For 7 crystals of two elements, the volume per atom and density were calculated with HSEsol in the unnamed code. The results are given below. Mean atomic masses are taken from the chemical formulas, not from the calculations.

| crystal | structure | volume per atom (Å³) | density (g/cm³) | mean atomic mass (u) |
|---|---|---|---|---|
| Al5Rh | I4/mcm | 16.163 | 4.07 | 39.64 |
| WS3 | P4/nmm | 29.549 | 3.93 | 70.00 |
| NbAs | I4_1md | 16.909 | 8.24 | 83.91 |
| WGe2 | I4/mmm | 14.632 | 12.45 | 109.70 |
| Mo2C | CdI2 type | 12.062 | 9.36 | 67.97 |
| Hf2C | R-3m | 16.084 | 12.70 | 123.00 |
| CdSe | rock salt | 22.148 | 7.17 | 95.69 |

At 29.549 Å³, the volume per atom of WS3 is the largest in the set. The volume per atom of Mo2C, 12.062 Å³, is the smallest. As a rule, the density falls as the volume per atom rises, although individual crystals deviate. One exception is Hf2C compared with Mo2C. Its volume per atom of 16.084 Å³ exceeds the 12.062 Å³ of Mo2C, while its density of 12.70 g/cm³ is higher than the 9.36 g/cm³ of Mo2C. The mean atomic mass explains why Hf2C is the denser of the two despite its larger volume per atom: 123.00 u for Hf2C, compared with 67.97 u for Mo2C. With volume per atom values of 16.163 Å³ and 16.084 Å³, Al5Rh and Hf2C are close in volume per atom. Their density values, 4.07 g/cm³ and 12.70 g/cm³, are not.